The lattice parameter a, density and band gap of 11 crystals of space group P2, calculated at the PBEsol level with CP2K 2026.2, are listed in the table. The values of the mean atomic mass are derived from the composition alone and are not results of the calculations.

```json
[
  {"crystal": "ZrMoSi4", "a (Å)": 4.80, "mean atomic mass (u)": 49.9, "density (g/cm³)": 5.619, "band gap (eV)": 0.0},
  {"crystal": "ZrVSi4", "a (Å)": 4.77, "mean atomic mass (u)": 42.4, "density (g/cm³)": 4.856, "band gap (eV)": 0.0},
  {"crystal": "La2TaNbO8", "a (Å)": 5.30, "mean atomic mass (u)": 56.6, "density (g/cm³)": 6.894, "band gap (eV)": 3.5},
  {"crystal": "Sc2TaNbO8", "a (Å)": 4.81, "mean atomic mass (u)": 41.0, "density (g/cm³)": 5.902, "band gap (eV)": 3.7},
  {"crystal": "In7Cu2Ag2Au", "a (Å)": 5.33, "mean atomic mass (u)": 112.0, "density (g/cm³)": 9.232, "band gap (eV)": 0.0},
  {"crystal": "LuScTa2O8", "a (Å)": 4.89, "mean atomic mass (u)": 59.2, "density (g/cm³)": 8.284, "band gap (eV)": 4.2},
  {"crystal": "WSiGeO6", "a (Å)": 4.59, "mean atomic mass (u)": 42.3, "density (g/cm³)": 4.436, "band gap (eV)": 0.5},
  {"crystal": "ZrTaVSi6", "a (Å)": 4.74, "mean atomic mass (u)": 54.6, "density (g/cm³)": 6.271, "band gap (eV)": 0.0},
  {"crystal": "TaNbBi2O8", "a (Å)": 5.30, "mean atomic mass (u)": 68.3, "density (g/cm³)": 8.516, "band gap (eV)": 2.4},
  {"crystal": "NbSiGeO6", "a (Å)": 4.77, "mean atomic mass (u)": 32.2, "density (g/cm³)": 3.111, "band gap (eV)": 0.0},
  {"crystal": "Y2TaNbO8", "a (Å)": 5.10, "mean atomic mass (u)": 48.3, "density (g/cm³)": 6.647, "band gap (eV)": 3.5}
]
```

The upper end of the lattice parameter a range is occupied by In7Cu2Ag2Au (5.33 Å) and the lower end by WSiGeO6 (4.59 Å). A broad positive correlation between density and lattice parameter a is observed, with a higher density mostly going together with a larger lattice parameter a. An exception is provided by ZrTaVSi6 and ZrMoSi4: ZrTaVSi6 has the higher density (6.271 g/cm³ against 5.619 g/cm³), yet its lattice parameter a is smaller (4.74 Å against 4.80 Å).

Calculations of this kind do not indicate whether all of the listed crystals can be prepared, and some have been proposed only in theory.